## Minimum direct gaps of crystals that contain zinc

The table lists the minimum direct gaps of 11 crystals that contain zinc, calculated with PBEsol+D3(BJ) in Quantum ESPRESSO. We take the crystal structures from an earlier relaxation with r2SCAN. The mean atomic mass does not come from the calculations. It follows from the formula.

```
crystal,structure,minimum direct gap (eV),mean atomic mass (u)
MgZn5Te6,Pmm2,1.26,93
Mg2Zn2CdTe5,I-4m2,1.26,93
Mg2Zn2CdSe5,I-4m2,1.30,69
Zn4TeSeS2,P3m1,0.20,67
Zn6TeSeS4,P3m1,0.16,61
Zn3SeS2,Imm2,1.62,57
Zn4SeS3,P-43m,1.72,55
MgZn2CdS4,P3m1,1.54,49
ZnI2O6,P2_1,3.30,46
Mg2Zn2CdS5,I-4m2,1.97,45
Mg5ZnO6,Cmmm,3.90,24
```

Crystals with a larger minimum direct gap mostly have a lower mean atomic mass. Compare MgZn5Te6 with Zn6TeSeS4: MgZn5Te6 has the larger minimum direct gap (1.26 eV versus 0.16 eV) but the higher mean atomic mass (93 u versus 61 u). The series Mg2Zn2CdS5 1.97 eV, Mg2Zn2CdSe5 1.30 eV, Mg2Zn2CdTe5 1.26 eV replaces one element by the next heavier member of its group, and the minimum direct gap decreases each time.